Mean nearest-neighbour distance and formation energy for a set of crystals of three elements

This table gives the mean nearest-neighbour distance and formation energy of 11 crystals of three elements, as obtained from PBEsol calculations carried out in the unnamed code.

| crystal | mean nearest-neighbour distance (Å) | formation energy (eV/atom) |
|---|---|---|
| Zn2SiO4 (Pbam) | 1.8524 | -1.9558 |
| Sc3ZnO (Pm-3m) | 2.3344 | -1.4785 |
| Ta2SiC (Pmc2_1) | 2.2263 | -0.2068 |
| RbBiF6 (R-3) | 2.1361 | -2.2199 |
| NaBiO3 (C2/m) | 2.1715 | -1.1742 |
| Al2RhRu (P4/mmm) | 2.5652 | -0.8928 |
| Cd4PbSe5 (C2/m) | 2.8075 | -0.4994 |
| MnWO4 (P2/c) | 1.8884 | -1.9850 |
| Ta4CN (P2_1/m) | 2.1615 | -0.8127 |
| AuSn2Sb2 (C222) | 2.9003 | -0.0065 |
| ZrCdO3 (R3c) | 2.0858 | -2.4933 |

At the two ends of the range in mean nearest-neighbour distance are AuSn2Sb2, with 2.9003 Å, and Zn2SiO4, with 1.8524 Å. Looking down the table, one sees that the mean nearest-neighbour distance mostly follows the formation energy: crystals with a higher formation energy usually have a larger mean nearest-neighbour distance. A comparison of Ta4CN with Sc3ZnO runs against this tendency: Ta4CN has a higher formation energy (-0.8127 eV/atom against -1.4785 eV/atom), and yet its mean nearest-neighbour distance, 2.1615 Å, is smaller than the 2.3344 Å of Sc3ZnO. The comparison of Zn2SiO4 with RbBiF6 gives a further counterexample. The formation energy is higher for Zn2SiO4 (-1.9558 eV/atom) than for RbBiF6 (-2.2199 eV/atom), while the mean nearest-neighbour distance is smaller for Zn2SiO4 (1.8524 Å) than for RbBiF6 (2.1361 Å).